Below are 10 crystals of space group P-6m2 that contain carbon. We calculated their minimum optical phonon frequency and mean nearest-neighbour distance with PET-OMat-S, using UPET.

\begin{tabular}{lrr}
\hline
crystal & min. optical phonon at Γ (cm⁻¹) & mean nearest-neighbour distance (Å) \\
\hline
Au6TeC & -295 & 2.476 \\
Na2VCS & -177 & 2.400 \\
ZrWC2 & 138 & 2.228 \\
TiVC2 & 298 & 2.046 \\
ScTaInC & 52 & 2.440 \\
HfTaAl3C4 & 50 & 2.080 \\
AlW6SiC4 & 46 & 2.236 \\
Cr4AlPbC2 & 58 & 2.200 \\
Ti6NbCrC4 & 32 & 2.239 \\
Nb4CrC2N3 & 112 & 2.196 \\
\hline
\end{tabular}

As a rule, a higher minimum optical phonon frequency comes with a smaller mean nearest-neighbour distance. There may be exceptions. Not all crystals follow it. ZrWC2 has a higher minimum optical phonon frequency than HfTaAl3C4, 138 cm⁻¹ versus 50 cm⁻¹. Its mean nearest-neighbour distance, however, is larger: 2.228 Å versus 2.080 Å. TiVC2 has the smallest mean nearest-neighbour distance of all entries. Au6TeC has the largest mean nearest-neighbour distance. Check the table for negative frequencies. Each one is an imaginary frequency. When you find one, the structure is not stable in this form.